### Crystals that contain silicon: formation energy and mean nearest-neighbour distance

Below, the table shows the formation energy and mean nearest-neighbour distance of 11 crystals that contain silicon, as we calculate them with PET-OMat-S in UPET. We do not calculate the mean atomic mass. We take it from the formula of each crystal.

\begin{tabular}{lrrr}
\hline
crystal & formation energy (eV/atom) & mean nearest-neighbour distance (Å) & mean atomic mass (u) \\
\hline
W2SiGe3 (Amm2) & -0.004 & 2.670 & 102.3 \\
Ta3Si2Ge4 (C2) & -0.286 & 2.635 & 98.8 \\
TaNbSi2 (P4/mmm) & -0.136 & 2.581 & 82.5 \\
Ni3SiSn3 (Cm) & -0.214 & 2.513 & 80.0 \\
Mo2SiGe (P2\_1) & -0.228 & 2.482 & 73.2 \\
Mn4RhIr3Si4 (Pm) & -0.560 & 2.432 & 84.3 \\
IrSi (Pnma) & -0.692 & 2.419 & 110.2 \\
Ti2Ni2SiGe (Pmn2\_1) & -0.741 & 2.418 & 52.3 \\
NiPdSi2 (Pmmn) & -0.432 & 2.393 & 55.3 \\
Cu2SiSnP4 (I-4) & -0.082 & 2.312 & 49.7 \\
ZrSi5Ge3C3 (Pm) & 0.220 & 2.070 & 40.5 \\
\hline
\end{tabular}

Crystals with a higher mean atomic mass tend to have a larger mean nearest-neighbour distance as well. IrSi does not follow this trend. Its mean atomic mass is higher than that of TaNbSi2 (110.2 u against 82.5 u), but its mean nearest-neighbour distance is smaller (2.419 Å against 2.581 Å). The same happens with Mn4RhIr3Si4 and Ni3SiSn3. Mn4RhIr3Si4 has the higher mean atomic mass, at 84.3 u compared with 80.0 u for Ni3SiSn3, but its mean nearest-neighbour distance is smaller, at 2.432 Å against 2.513 Å. At 2.670 Å, the mean nearest-neighbour distance of W2SiGe3 is the largest mean nearest-neighbour distance in the table. The smallest mean nearest-neighbour distance belongs to ZrSi5Ge3C3, with 2.070 Å.